Point defects in crystals that contain arsenic: change in volume per atom and density of states near the Fermi level

The table lists the change in volume per atom and density of states near the Fermi level of 8 point defects in crystals that contain arsenic. All values were calculated with PBEsol in the unnamed code.

| crystal | crystal structure | defect | change in volume (%) | DOS within 0.4 eV of the Fermi level (states/eV per atom) |
|---|---|---|---|---|
| InAs | rock salt | 3.7% Si | -0.14 | 0.5 |
| TaSiAs | P4/nmm | 12.5% Zr | 1.22 | 0.2 |
| ZrPd7As2 | I4/mmm | Pt-doped, cell of 30 atoms | 0.10 | 0.4 |
| Hf4BiAsP2 | P-6m2 | Y-doped, cell of 32 atoms | 1.30 | 0.4 |
| CaCuAs | P6_3/mmc | Te-doped, cell of 24 atoms | 2.57 | 0.3 |
| La3Pd3As4 | I-43d | 8.33% Zn | 0.03 | 0.7 |
| AlAs | NiAs type | Cd-doped, cell of 48 atoms | 0.99 | 0.3 |
| NiAs | Cmc2_1 | Zn-doped, cell of 36 atoms | -0.46 | 0.5 |

Of all crystals listed, La3Pd3As4 with 8.33% Zn has the highest density of states near the Fermi level (0.7 states/eV per atom). TaSiAs with 12.5% Zr has the lowest density of states near the Fermi level (0.2 states/eV per atom). There is an inverse tendency between density of states near the Fermi level and change in volume per atom. Crystals with a higher density of states near the Fermi level mostly show a smaller change in volume per atom. Compare Y-doped Hf4BiAsP2 with Cd-doped AlAs. The density of states near the Fermi level is 0.4 states/eV per atom for Y-doped Hf4BiAsP2 and 0.3 states/eV per atom for Cd-doped AlAs. The change in volume per atom, however, is 1.30 % for Y-doped Hf4BiAsP2 and 0.99 % for Cd-doped AlAs, so that of Y-doped Hf4BiAsP2 is larger.